For 11 crystals that contain magnesium, we calculate the band gaps with HSE06, running the calculations in the unnamed code, and collect the results in the table below. The structures come from an earlier relaxation with PBEsol. The formula alone fixes the mean atomic mass, so this column is not a computed result.

| crystal | structure | band gap (eV) | mean atomic mass (u) |
|---|---|---|---|
| MgGeBiN | P3m1 | 0.00 | 80 |
| MgPbTeSe | R3m | 0.89 | 110 |
| Mg8Te3Se4S | R-3m | 1.35 | 58 |
| Mg3Zn2Hg3Se8 | Cmm2 | 1.58 | 90 |
| MgCoO2 | Pmn2_1 | 2.60 | 29 |
| Mg2SeS | R-3m | 2.90 | 40 |
| MgRh2O4 | spinel | 3.20 | 42 |
| MgTaVO6 | Amm2 | 3.50 | 39 |
| SrMgO4 | I422 | 4.46 | 29 |
| MgTiO3 | R3c | 5.15 | 24 |
| MgSiO3 | R3c | 7.41 | 20 |

Between MgGeBiN, at 0.00 eV, and MgSiO3, at 7.41 eV, lie the band gaps of all the other crystals. Crystals with a larger band gap mostly have a lower mean atomic mass.

Compare MgRh2O4 with MgCoO2. The band gap is larger for MgRh2O4, 3.20 eV against 2.60 eV, and still the mean atomic mass of MgRh2O4 is higher: 42 u against 29 u. Split the table in two: 6 crystals contain oxygen and average a band gap of 4.39 eV, and the remaining ones average 1.34 eV.